For 12 films with (110) faces, the density of states near the Fermi level and surface energy were calculated with PBEsol, using FLEUR. The values are collected below.

```
crystal       crystal structure    film  DOS within 0.2 eV of the Fermi level (states/eV per atom)  surface energy (J/m²)
YAl(110)              CsCl type  15.1 Å                                                       0.50                    1.2
ScAl(110)             CsCl type  21.3 Å                                                       0.51                    1.5
Al3Rh(110)               P4/mmm   8.0 Å                                                       0.53                    1.7
Cu(110)                     fcc   8.9 Å                                                       0.29                    1.9
WGe2(110)                I4/mmm  11.7 Å                                                       0.60                    1.9
AlGaRu2(110)             P4/mmm   6.3 Å                                                       0.99                    2.2
TaAl(110)                P4/mmm   6.0 Å                                                       0.69                    2.3
ZnRu2Si(110)             P4/mmm   4.1 Å                                                       1.36                    2.4
TiTaRu2(110)             P4/mmm   8.7 Å                                                       0.73                    2.6
Fe(110)                     bcc  13.8 Å                                                       1.05                    2.9
Mo(110)                     bcc   8.9 Å                                                       0.94                    3.2
PtIr4(110)                 I4/m  12.9 Å                                                       1.13                    3.4
```

The highest density of states near the Fermi level in the set belongs to ZnRu2Si(110) at 1.36 states/eV per atom, the lowest to Cu(110) at 0.29 states/eV per atom. The density of states near the Fermi level and the surface energy tend to go together. A higher density of states near the Fermi level usually comes with a higher surface energy. ZnRu2Si(110) and Mo(110) go the other way. Although the density of states near the Fermi level of ZnRu2Si(110) is higher (1.36 states/eV per atom versus 0.94 states/eV per atom), its surface energy of 2.4 J/m² is lower than the 3.2 J/m² found for Mo(110). Split by whether they contain ruthenium, the crystals give mean densities of states near the Fermi level of 1.03 states/eV per atom (the 3 that do) and 0.69 states/eV per atom (the rest).